Computed values of volume per atom, density of states near the Fermi level and formation energy for crystals of space group C2/c

For 7 crystals of space group C2/c, the volume per atom, density of states near the Fermi level and formation energy were obtained from PBE calculations carried out with VASP, and the results are collected in the following table. The mean atomic mass given in the table is derived from the composition rather than from the calculations.

| crystal | volume per atom (Å³) | DOS within 0.2 eV of the Fermi level (states/eV per atom) | formation energy (eV/atom) | mean atomic mass (u) |
|---|---|---|---|---|
| TaNbW2 | 16.98 | 0.75 | -0.0584 | 160.4 |
| In2AuSn2 | 26.03 | 0.48 | -0.1020 | 132.8 |
| PtRu2 | 14.34 | 1.06 | 0.0277 | 132.4 |
| Co2Ir | 12.19 | 1.31 | 0.0139 | 103.4 |
| RhRu2 | 13.83 | 0.93 | 0.0022 | 101.7 |
| Ru2Mo | 14.44 | 0.87 | -0.0015 | 99.4 |
| MgZn2 | 17.00 | 0.25 | -0.0465 | 51.7 |

The extremes of the density of states near the Fermi level in this set are Co2Ir, at 1.31 states/eV per atom, and MgZn2, at 0.25 states/eV per atom, the former being the highest and the latter the lowest. As a rule, those crystals whose volume per atom is larger have a density of states near the Fermi level that is lower. An exception is In2AuSn2 compared with MgZn2. Its volume per atom is larger: 26.03 Å³ versus 17.00 Å³. Its density of states near the Fermi level is higher: 0.48 states/eV per atom versus 0.25 states/eV per atom. For TaNbW2 the volume per atom is 16.98 Å³ and for MgZn2 it is 17.00 Å³, nearly the same value, but the density of states near the Fermi level is 0.75 states/eV per atom for the former and 0.25 states/eV per atom for the latter.